# Calculated values of surface energy, ionisation energy and band gap across films that contain indium

The table that follows reports the surface energy, ionisation energy and band gap of 9 films that contain indium, each calculated with PBEsol in Quantum ESPRESSO.

\begin{tabular}{lrrrrr}
\hline
crystal & crystal structure & film & surface energy (J/m²) & ionisation energy (eV) & band gap (eV) \\
\hline
RbInBr4(010) & P2\_1/c & 3.6 Å & 0.2 & 6.318 & 2.37 \\
GaInSbN(11-20) & R3m & 3.9 Å & 0.3 & 5.109 & 1.46 \\
In3As2N(11-20) & P3m1 & 4.0 Å & 0.3 & 5.286 & 1.45 \\
InBSbP(11-20) & P3m1 & 7.8 Å & 0.5 & 4.758 & 0.76 \\
InS(001) & Pnnm & 5.9 Å & 0.7 & 5.492 & 0.75 \\
Ga2In3As2P3(11-20) & R3m & 6.1 Å & 0.7 & 5.177 & 0.44 \\
InP(110) & zinc blende & 6.2 Å & 0.7 & 5.200 & 0.53 \\
Sc2GaInN4(110) & P4/mmm & 4.5 Å & 1.0 & 4.043 & 0.25 \\
InN(11-20) & wurtzite & 5.3 Å & 1.5 & 5.287 & 0.41 \\
\hline
\end{tabular}

- In general, the band gap is smaller where the surface energy is higher, although the trend is not strict.
- An exception is InN(11-20): its surface energy is higher than that of Sc2GaInN4(110) (1.5 J/m² against 1.0 J/m²), yet its band gap is larger (0.41 eV against 0.25 eV).
- The surface energy ranges from 0.2 J/m² for RbInBr4(010) up to 1.5 J/m² for InN(11-20).